The following table holds calculated values. It gives the maximum atomic orbital moment, net spin moment per atom and density of states near the Fermi level for 13 crystals that contain manganese. The calculations used PBEsol+SOC in VASP. All structures had already been relaxed with PBEsol. This is a different method from the one used for the values.

```
crystal             max. orbital moment of an atom (μB)  net moment per atom (μB)  DOS within 0.2 eV of the Fermi level (states/eV per atom)
MnCoRhGe (F-43m)                                  0.037                      1.25                                                      0.298
MnGa4 (Im-3m)                                     0.005                      0.11                                                      0.446
Mn3Ge2Sn (P6/mmm)                                 0.027                      0.94                                                      0.504
MnRu (CsCl type)                                  0.029                      1.52                                                      0.648
RbMnP (P4/nmm)                                    0.028                      0.54                                                      0.824
Mn4Co3Ni (P4/mmm)                                 0.043                      2.07                                                      0.865
MnCo (CsCl type)                                  0.041                      1.99                                                      0.897
Mn3Sn (P6_3/mmc)                                  0.020                      1.25                                                      1.055
Mn3Ge (Cu3Au type)                                0.019                      1.25                                                      1.122
MnFe (CsCl type)                                  0.032                      1.52                                                      1.142
Mn3Ga (P6_3/mmc)                                  0.001                      0.78                                                      1.504
Mn3As (Pm-3n)                                     0.011                      0.84                                                      1.512
Mn8Cr (I4/mmm)                                    0.005                      0.56                                                      1.806
```

Among these crystals, the maximum atomic orbital moment is largest for Mn4Co3Ni (0.043 μB). It is smallest for Mn3Ga (0.001 μB). Where the maximum atomic orbital moment is larger, the net spin moment per atom is usually larger too.

Compare RbMnP with Mn3Ge. The maximum atomic orbital moment is larger for RbMnP (0.028 μB against 0.019 μB). The net spin moment per atom is smaller for RbMnP (0.54 μB against 1.25 μB). This runs against the tendency. Consider the 3 crystals that contain cobalt. Their maximum atomic orbital moment has a mean of 0.040 μB. The other crystals have a mean maximum atomic orbital moment of 0.018 μB.